### Calculated minimum direct gaps of crystals of three elements

We calculate the minimum direct gaps of 10 crystals of three elements with LAK, using VASP, and collect the results in the table below. You start from structures that were already relaxed with rev-vdW-DF2. You do not need a calculation for the mean atomic mass, since the formula already gives it.

```
crystal,structure,mean atomic mass (u),minimum direct gap (eV)
Al3B5N8,C2,15.44,3.8
AlBN2,P3m1,16.45,3.5
ScHO2,Cmc2_1,19.49,5.1
LiGaO2,P4mm,27.17,1.2
Al3Ga5N8,Pmm2,33.85,2.3
BSbN2,P3m1,40.15,0.7
CdSn3O4,P4mm,66.57,1.4
InBiS2,P3m1,96.98,1.9
W3MoSe8,P-6m2,106.60,1.3
Mo2Te3Se,P3m1,108.95,0.9
```

Sort the table by mean atomic mass, and the minimum direct gap mostly decreases along it. InBiS2 does not fit this tendency: its mean atomic mass is higher than that of LiGaO2 (96.98 u against 27.17 u), yet its minimum direct gap is larger, 1.9 eV against 1.2 eV. The minimum direct gap ranges from 0.7 eV for BSbN2 up to 5.1 eV for ScHO2. Split the table into the 3 crystals that contain aluminium and the rest. The mean minimum direct gap is 3.2 eV in the first group and 1.8 eV in the second.